Films with (010) faces that contain phosphorus: electron affinity and minimum direct gap

Calculations with LAK in VASP gave the electron affinity and minimum direct gap of 6 films with (010) faces that contain phosphorus, which are listed in the table. The crystal structures had been relaxed with PBE before these calculations.

| crystal | crystal structure | film | electron affinity (eV) | minimum direct gap (eV) |
|---|---|---|---|---|
| AlGaInP3(010) | Cm | 6.0 Å | 4.703 | 1.30 |
| Al2GaAs2P(010) | Imm2 | 12.0 Å | 3.922 | 2.26 |
| Al4SbAsP2(010) | Cm | 10.1 Å | 4.278 | 1.37 |
| Al3As2P(010) | Imm2 | 6.0 Å | 4.945 | 0.89 |
| Al2InSbP2(010) | – | 12 Å, Sb at the surface | 3.897 | 1.33 |
| Al2InP3(010) | – | 12 Å, P at the surface | 4.232 | 2.23 |

The electron affinity ranged from 3.897 eV for Al2InSbP2(010) to 4.945 eV for Al3As2P(010). Where the minimum direct gap was larger, the electron affinity was mostly smaller. Not every pair followed it. Al2InP3(010) had a larger minimum direct gap than Al2InSbP2(010) (2.23 eV against 1.33 eV), but an electron affinity of 4.232 eV, which was larger than the 3.897 eV of Al2InSbP2(010).